**Computed Fermi velocity and maximum zone-centre phonon frequency without LO shift for crystals that contain tantalum**

For 6 crystals that contain tantalum I computed the Fermi velocity and maximum zone-centre phonon frequency without LO shift with rev-vdW-DF2. The calculations were carried out in VASP 6.6.1, and the table summarizes the results.

```
crystal            mean Fermi velocity (×10⁵ m/s)  max. phonon at Γ, no LO shift (cm⁻¹)
TaC (rock salt)                               9.5                                   550
TaSe2 (CdI2 type)                             5.3                                   262
TaO2 (CdI2 type)                              3.2                                   578
TaSi (rock salt)                              6.5                                   360
TaB (rock salt)                               6.2                                   588
TaS2 (R3m)                                    2.6                                   392
```

I see no systematic connection between the Fermi velocity and the maximum zone-centre phonon frequency without LO shift in these data. The maximum zone-centre phonon frequency without LO shift ranges from 262 cm⁻¹ for TaSe2 to 588 cm⁻¹ for TaB.